Here we compare 8 point defects in crystals that contain mercury. We calculate their defect formation energy and gap between filled and empty levels with PBEsol, using Quantum ESPRESSO 7.5.

| crystal | crystal structure | defect | defect formation energy (eV) | gap between filled and empty levels (eV) |
|---|---|---|---|---|
| ZnHgS2 | P3m1 | Hg-on-Zn antisite, cell of 36 atoms | 1.171 | 0.282 |
| Zn3Hg3TeSe5 | P3m1 | Se-on-Hg antisite (next to 4 Se), cell of 36 atoms | 1.302 | 0.048 |
| Hg4Te3Se | P-43m | Se vacancy, cell of 31 atoms | 1.327 | 0.016 |
| Zn2CdHgS4 | P3m1 | S vacancy (next to 3 Hg and 1 Zn), +2.4% biaxial strain in the (0001) plane, cell of 31 atoms | 1.757 | 0.926 |
| Cd5HgTeSe5 | P3m1 | Cd vacancy (site 1 of 5), cell of 35 atoms | 2.064 | 0.000 |
| CdHgSeS | R3m | Hg-on-Se antisite, −3% biaxial strain in the (0001) plane, cell of 28 atoms | 2.335 | 0.000 |
| Cd3HgSe4 | P-43m | Cd vacancy, cell of 31 atoms | 3.053 | 0.000 |
| Cd5HgS6 | Cm | Cd vacancy (site 3 of 5), cell of 23 atoms | 3.783 | 0.000 |

- If we take the 3 crystals that contain zinc, their gap between filled and empty levels averages 0.419 eV. The rest average 0.003 eV.
- The gap between filled and empty levels and the defect formation energy mostly move in opposite directions in this table.
- Compare the S vacancy in Zn2CdHgS4 and the Se-on-Hg antisite in Zn3Hg3TeSe5. The gap between filled and empty levels of the S vacancy in Zn2CdHgS4 is larger, 0.926 eV against 0.048 eV, but its defect formation energy is higher: 1.757 eV against 1.302 eV.

The defect energies assume neutral defects and atoms exchanged with the pure elements.